Gap between filled and empty levels and defect formation energy calculated for point defects in crystals that contain sulfur

For each of 12 point defects in crystals that contain sulfur, the following table gives the gap between filled and empty levels and defect formation energy as calculated with rVV10 in the unnamed code.

| crystal | crystal structure | defect | gap between filled and empty levels (eV) | defect formation energy (eV) |
|---|---|---|---|---|
| WMoS4 | P-3m1 | W vacancy, cell of 35 atoms | 0.15 | 5.153 |
| Zr4Te3Se3S2 | P3m1 | Zr vacancy (site 1 of 4), cell of 47 atoms | 0.00 | 4.033 |
| WMoTe2S2 | P-6m2 | W-on-Te antisite, cell of 24 atoms | 0.00 | 3.932 |
| Mo2SBr2 | Cmcm | Mo interstitial, cell of 31 atoms | 0.43 | 3.627 |
| HfPtSn2S8 | P3m1 | Sn vacancy (site 1 of 2), cell of 35 atoms | 0.00 | 2.970 |
| NiPS3 | C2/m | S-on-Ni antisite, cell of 30 atoms | 0.15 | 2.672 |
| WTeS | P-6m2 | W vacancy (next to 6 Te), cell of 35 atoms | 0.00 | 1.856 |
| Ge4SnTe4S | R3m | H interstitial, cell of 31 atoms | 0.00 | 1.244 |
| Zr3TiSe3S5 | P3m1 | Ti-on-Zr antisite (site 3 of 3), cell of 36 atoms | 0.25 | 0.802 |
| Hf2SnSe3S3 | P3m1 | Se-on-S antisite (site 1 of 3), cell of 63 atoms | 0.19 | 0.623 |
| CdSn5S6 | Pm | Cd-on-Sn antisite (site 3 of 5), cell of 24 atoms | 0.66 | 0.450 |
| WMo3Te4S4 | P3m1 | W-on-Mo antisite (site 2 of 3), cell of 36 atoms | 0.00 | 0.204 |

- Here the defect formation energy and the gap between filled and empty levels appear to be largely unrelated.
- On average, crystals that contain tin (4 of them) show a defect formation energy of 1.322 eV, and the others one of 2.785 eV.
- At the upper end of the range of defect formation energy lies the W vacancy in WMoS4 with 5.153 eV, and at the lower end the W-on-Mo antisite in WMo3Te4S4 with 0.204 eV.

The defects are neutral, and their energies refer to atoms exchanged with the pure elements.